### Table of maximum atomic spin moment, change in volume per atom and distance to the site's neighbours for point defects in crystals that contain cadmium

The table holds calculated maximum atomic spin moment, change in volume per atom and distance to the site's neighbours. It covers 9 point defects in crystals that contain cadmium. The method is r2SCAN, and the program is the unnamed code.

```
crystal    crystal structure                                             defect  max. spin moment of an atom (μB)  change in volume (%)  mean distance to neighbours (Å)
Cd3TeSe2              Cmc2_1                         Sb-doped, cell of 36 atoms                              0.19                 1.039                           2.7699
CdGeP2                 I-42d                                           6.25% Si                              0.24                 0.562                           2.4904
MgCdS2                  P3m1                         As-doped, cell of 36 atoms                              0.28                 0.753                           2.5920
Zn3CdO4                 P3m1                          N-doped, cell of 48 atoms                              0.37                -0.041                           1.9520
MgCdSn2O6                 R3                          V-doped, cell of 40 atoms                              0.79                -1.454                           1.9727
CdS              zinc blende                         Cr-doped, cell of 32 atoms                              3.51                -1.075                           2.4097
ZnCdO2                    Cm  11.1% Mn, +3% biaxial strain in the (10-10) plane                              3.90                 0.403                           2.0699
Cd4SeS3                 Pmm2                         Mn-doped, cell of 32 atoms                              4.24                -0.969                           2.4371
MnCdSe2                   Cm                          S-doped, cell of 32 atoms                              4.31                -0.856                           2.5150
```

The change in volume per atom ranges from -1.454 % for V-doped MgCdSn2O6 to 1.039 % for Sb-doped Cd3TeSe2. A larger maximum atomic spin moment tends to go with a smaller change in volume per atom. Compare S-doped MnCdSe2 with V-doped MgCdSn2O6. The maximum atomic spin moment of S-doped MnCdSe2, 4.31 μB, is larger than the 0.79 μB of V-doped MgCdSn2O6. The change in volume per atom of S-doped MnCdSe2, -0.856 %, is larger than the -1.454 % of V-doped MgCdSn2O6. This goes against the tendency.